Here 12 point defects in crystals that contain zirconium are set out with their maximum atomic spin moment and maximum gap near the Fermi level. None of these figures is measured: each was computed with mBJ in VASP. The crystal structures had been relaxed beforehand with r2SCAN.

| crystal | crystal structure | defect | max. spin moment of an atom (μB) | max. gap near the Fermi level (eV) |
|---|---|---|---|---|
| ZrHfGe2O8 | P422 | Y-doped, cell of 48 atoms | 0.05 | 4.817 |
| Zr3Si3N8 | R3 | N vacancy (next to 3 Si), cell of 27 atoms | 0.09 | 1.593 |
| ZrGeO4 | P4/nbm | F interstitial, cell of 25 atoms | 0.10 | 4.755 |
| Zr3SiO8 | Cmmm | Bi-doped, cell of 24 atoms | 0.14 | 1.857 |
| ZrHfTi2O8 | Imm2 | 25% Al | 0.34 | 2.636 |
| ZrO2 | P4_2/nmc | Na-doped, cell of 24 atoms | 0.49 | 3.206 |
| Ba2ZrSnO6 | P4/mmm | 8.33% N | 0.68 | 2.414 |
| Sr2ZrSnO6 | I4/m | 8.33% N | 0.69 | 3.134 |
| ZrHfO4 | Pc | La-doped, cell of 24 atoms | 0.69 | 2.805 |
| Zr2HfTiO8 | I-42m | Zr vacancy, cell of 23 atoms | 0.76 | 1.255 |
| ZrHf3O8 | Amm2 | Ta-doped, cell of 24 atoms | 0.80 | 4.167 |
| Zr3HfO8 | Amm2 | Nb-doped, cell of 24 atoms | 0.91 | 3.141 |

The largest maximum atomic spin moment in the table belongs to Nb-doped Zr3HfO8, at 0.91 μB, and the smallest to Y-doped ZrHfGe2O8, at 0.05 μB. In this table there is no clear relation between the maximum gap near the Fermi level and the maximum atomic spin moment.